Using r2SCAN in VASP 6.6.1, we obtain the distance to the site's neighbours and maximum gap near the Fermi level of 16 point defects in crystals that contain selenium. The table below lists the results.

```
crystal	crystal structure	defect	mean distance to neighbours (Å)	max. gap near the Fermi level (eV)
Zn4Se3S	Cm	16.7% As	2.41	1.63
CuBiSeO	P4/nmm	S-doped, cell of 32 atoms	2.36	0.59
Mg2SeS	P-4m2	I-doped, cell of 32 atoms	2.95	3.16
Zn6SeS5	P3m1	6.67% As	2.39	2.10
MoSeS	–	25% Bi, sheet	2.72	0.25
CdSe	wurtzite	12.5% Be	2.32	1.29
Sb4Te3Se3	–	25% Sn, sheet	2.94	0.61
ThSeO	P4/nmm	Te-doped, cell of 24 atoms	3.33	1.13
Cd3SeS2	P3m1	8.33% Ga	2.42	0.91
ZrSe2	Pca2_1	S-doped, cell of 24 atoms	2.72	0.91
Zn2TeSe	P3m1	12.5% Al	2.58	1.19
Hf3SeS5	–	5% As, sheet	2.67	1.19
Mo2SeS3	–	16.7% P, sheet	2.39	1.17
Cd3TeSe2	P6_3mc	Zn-doped, cell of 36 atoms	2.51	0.58
As2Se3	–	6.25% Si, sheet	2.49	0.61
ScCuSe2	I-42d	12.5% Cd	2.65	1.31
```

Across the table, the maximum gap near the Fermi level gives no clear indication of the distance to the site's neighbours. The maximum gap near the Fermi level is largest for I-doped Mg2SeS, at 3.16 eV, and smallest for MoSeS with 25% Bi, at 0.25 eV.